The table below lists the Young's modulus and Debye temperature of 8 crystals of space group I-4m2 that contain oxygen. All values were calculated with SevenNet-0 in SevenNet.

| crystal | Young's modulus (GPa) | elastic Debye temperature (K) |
|---|---|---|
| Zn4CuO5 | 83.15 | 340.60 |
| La2Ti3PdO10 | 130.04 | 424.67 |
| NbSi2BiO8 | 146.83 | 453.39 |
| La2Ti3MnO10 | 148.98 | 473.33 |
| Hf2SiGeO8 | 234.33 | 524.95 |
| HfSi2SnO8 | 238.11 | 581.47 |
| Ti2SiGeO8 | 178.17 | 597.06 |
| Zr2SiGeO8 | 213.70 | 600.54 |

The Young's modulus ranged from 83.15 GPa for Zn4CuO5 to 238.11 GPa for HfSi2SnO8. I found that a higher Young's modulus usually went together with a higher Debye temperature. This did not hold for Hf2SiGeO8 and Ti2SiGeO8. The Young's modulus of Hf2SiGeO8 was higher, 234.33 GPa against 178.17 GPa, yet its Debye temperature was lower, 524.95 K against 597.06 K. The Young's modulus increased steadily along the series Ti2SiGeO8 178.17 GPa, Zr2SiGeO8 213.70 GPa, Hf2SiGeO8 234.33 GPa, in which one element moved down its group. Averaged over the 5 crystals that contain silicon, the Young's modulus was 202.23 GPa. For the other crystals it was 120.72 GPa.